For each of 13 point defects in crystals that contain silicon, the change in volume per atom, distance to the site's neighbours and maximum gap near the Fermi level were calculated with r2SCAN, using the unnamed plane-wave code, and are entered in the table.

```
crystal     crystal structure                                            defect  change in volume (%)  mean distance to neighbours (Å)  max. gap near the Fermi level (eV)
SiGeO4                     C2                                          12.5% Al                 1.639                             1.73                                4.43
SiC                      C2/m                         B-doped, cell of 72 atoms                -1.208                             1.76                                0.36
ZrSiO4               I4_1/amd                         C-doped, cell of 36 atoms                 1.311                             1.78                                1.79
Bi2SiO5                Cmc2_1                        Ga-doped, cell of 32 atoms                 2.101                             1.83                                2.96
Si5GeN8                    Pm                         O-doped, cell of 28 atoms                 1.920                             1.86                                2.87
Si7GeC8                   R3m                                           12.5% N                -0.664                             1.92                                1.10
MgCu2SiS4              Pmn2_1                        Ge-doped, cell of 32 atoms                 0.878                             2.24                                1.76
MgSiO3                    R-3                        Sn-doped, cell of 70 atoms                 2.700                             2.34                                3.89
Si                    diamond                                           3.12% P                -0.856                             2.34                                0.76
Si3Ge                     R3m  2.08% Ga, +1% biaxial strain in the (0001) plane                 0.080                             2.40                                0.63
HfSiC2                   P3m1                         P-doped, cell of 36 atoms                 2.966                             2.42                                1.36
Si9Ge5                    R3m                        Sb-doped, cell of 42 atoms                 0.993                             2.59                                0.74
ZnCu2SiTe4              I-42m                        Au-doped, cell of 32 atoms                 0.222                             2.71                                0.41
```

There is a general tendency here for a larger maximum gap near the Fermi level to go with a larger change in volume per atom. The trend fails for SiGeO4 with 12.5% Al and P-doped HfSiC2. Although the maximum gap near the Fermi level of SiGeO4 with 12.5% Al is larger (4.43 eV, against 1.36 eV), its change in volume per atom is smaller, at 1.639 % against 2.966 %. Split by whether they contain oxygen: 4 crystals do, with a mean change in volume per atom of 1.938 %, and the rest average 0.481 %. Of all entries, P-doped HfSiC2 shows the largest change in volume per atom (2.966 %) and B-doped SiC the smallest (-1.208 %).